We calculate the band gaps of 11 crystals that contain silicon with HSE06@PBE in GPAW 26.7.0 and collect the values in the table below. A relaxation with PBE+D3(BJ) provides the crystal structures used here. The mean atomic mass does not come from the calculations. It follows from the formula.

| crystal | mean atomic mass (u) | band gap (eV) |
|---|---|---|
| SiGePb2N4 (P3m1) | 71 | 1.4 |
| SiSe2 (Ibam) | 62 | 2.4 |
| SiSnSe2S2 (P2/m) | 61 | 1.2 |
| HgSiO3 (C2/m) | 55 | 2.3 |
| Si3Ge3As2P4 (Cm) | 48 | 0.8 |
| SiGe2P3 (Cm) | 44 | 0.7 |
| Si4PbC7 (P-6) | 34 | 0.7 |
| SiS2 (I-42d) | 31 | 3.8 |
| SiGeN2F2 (Cmmm) | 28 | 2.8 |
| Si4GeC7 (P-6) | 22 | 0.8 |
| SiC (P6_3/mmc) | 20 | 1.6 |

Knowing the mean atomic mass tells us little about the band gap here. Averaged over the 3 crystals that contain carbon, the band gap is 1.0 eV. The remaining crystals average 1.9 eV.